The table below lists the volume per atom and formation energy of 9 crystals that contain phosphorus. All values were calculated with PBEsol in Quantum ESPRESSO.

| crystal | volume per atom (Å³) | formation energy (eV/atom) |
|---|---|---|
| GaIn4As3P2 (R3m) | 25.978 | -0.1962 |
| In3AsP2 (Cm) | 26.238 | -0.1984 |
| CrP (rock salt) | 13.563 | -0.2032 |
| LaPO4 (I4_1/amd) | 13.556 | -3.0909 |
| In3AsP2 (Imm2) | 26.246 | -0.2027 |
| Ta3Nb2P5 (Cm) | 15.498 | -1.0539 |
| AlIn2P2N (Pm) | 19.619 | -0.2302 |
| Ga2In3As2P3 (Imm2) | 24.193 | -0.2408 |
| CrP (NiAs type) | 11.890 | -0.6068 |

Broadly speaking, the formation energy increases with the volume per atom in this set, so that a larger volume per atom generally means a higher formation energy. The trend does not hold for In3AsP2 (Imm2) and GaIn4As3P2. Although the volume per atom of In3AsP2 (Imm2) is larger (26.246 Å³ compared with 25.978 Å³), its formation energy of -0.2027 eV/atom is lower than the -0.1962 eV/atom of GaIn4As3P2.

The formation energy ranges from -3.0909 eV/atom for LaPO4 to -0.1962 eV/atom for GaIn4As3P2. The 5 crystals that contain indium have a mean formation energy of -0.2137 eV/atom, while the others have a mean of -1.2387 eV/atom. For CrP (rock salt) the volume per atom is 13.563 Å³ and for LaPO4 it is 13.556 Å³, almost the same value. The formation energy, on the other hand, is -0.2032 eV/atom for CrP (rock salt) and -3.0909 eV/atom for LaPO4.